Here 6 crystals with the Heusler structure that contain gold appear with their density of states near the Fermi level and maximum zone-centre phonon frequency without LO shift, each computed with r2SCAN using the unnamed code.

\begin{tabular}{lrr}
\hline
crystal & DOS within 0.2 eV of the Fermi level (states/eV per atom) & max. phonon at Γ, no LO shift (cm⁻¹) \\
\hline
Mg2AgAu & 0.255 & 255 \\
ScZn2Au & 0.288 & 249 \\
AlCu2Au & 0.247 & 240 \\
Zn2AgAu & 0.227 & 149 \\
Al2CoAu & 0.604 & 299 \\
Zn2CuAu & 0.229 & 167 \\
\hline
\end{tabular}

Crystals with a higher density of states near the Fermi level mostly have a higher maximum zone-centre phonon frequency without LO shift as well. ScZn2Au breaks the pattern relative to Mg2AgAu. Its density of states near the Fermi level is higher (0.288 states/eV per atom against 0.255 states/eV per atom), and still its maximum zone-centre phonon frequency without LO shift is lower (249 cm⁻¹ against 255 cm⁻¹).